Calculated minimum optical phonon frequency, mean nearest-neighbour distance and maximum zone-centre phonon frequency without LO shift of crystals that contain mercury

The minimum optical phonon frequency, mean nearest-neighbour distance and maximum zone-centre phonon frequency without LO shift of the 10 crystals that contain mercury in the following table are calculated values, obtained with MACE-MPA-0+D3(BJ) as implemented in MACE 0.3.16. The mean atomic mass listed in the table is not a result of the calculations but follows directly from the chemical formula.

| crystal | structure | mean atomic mass (u) | min. optical phonon at Γ (cm⁻¹) | mean nearest-neighbour distance (Å) | max. phonon at Γ, no LO shift (cm⁻¹) |
|---|---|---|---|---|---|
| Hg2TeSe | P-4m2 | 151.94 | 15.25 | 2.74 | 139 |
| Cd4HgTe5 | Imm2 | 128.82 | 21.18 | 2.83 | 152 |
| HgSe | P3_221 | 139.78 | 27.12 | 2.57 | 204 |
| CdHgSeS | R3m | 106.01 | 25.06 | 2.59 | 237 |
| Cd4HgS5 | Cm | 81.05 | 27.02 | 2.54 | 284 |
| Zn3Hg3SeS5 | P3m1 | 86.43 | 17.51 | 2.42 | 322 |
| TiHgCl2O2 | Pmm2 | 58.56 | -181.49 | 2.18 | 470 |
| HgO | P3_221 | 108.29 | 43.15 | 2.08 | 553 |
| Y2ZrHgO6 | P2_1/c | 56.56 | 50.57 | 2.12 | 671 |
| HgSO4 | F-43m | 49.44 | -125.44 | 1.60 | 1054 |

The maximum zone-centre phonon frequency without LO shift is highest for HgSO4, at 1054 cm⁻¹, and lowest for Hg2TeSe, at 139 cm⁻¹. In general, a higher maximum zone-centre phonon frequency without LO shift goes along with a smaller mean nearest-neighbour distance in this set. This is not without exceptions. Cd4HgTe5, whose maximum zone-centre phonon frequency without LO shift of 152 cm⁻¹ is higher than that of Hg2TeSe (139 cm⁻¹), has a mean nearest-neighbour distance of 2.83 Å, which is larger than the 2.74 Å of Hg2TeSe. Among the 4 crystals that contain oxygen, the maximum zone-centre phonon frequency without LO shift averages 687 cm⁻¹, whereas the others give a mean of 223 cm⁻¹.

As is customary, imaginary phonon frequencies appear in the table as negative numbers, and each of them signals that the structure cannot be stable as it stands.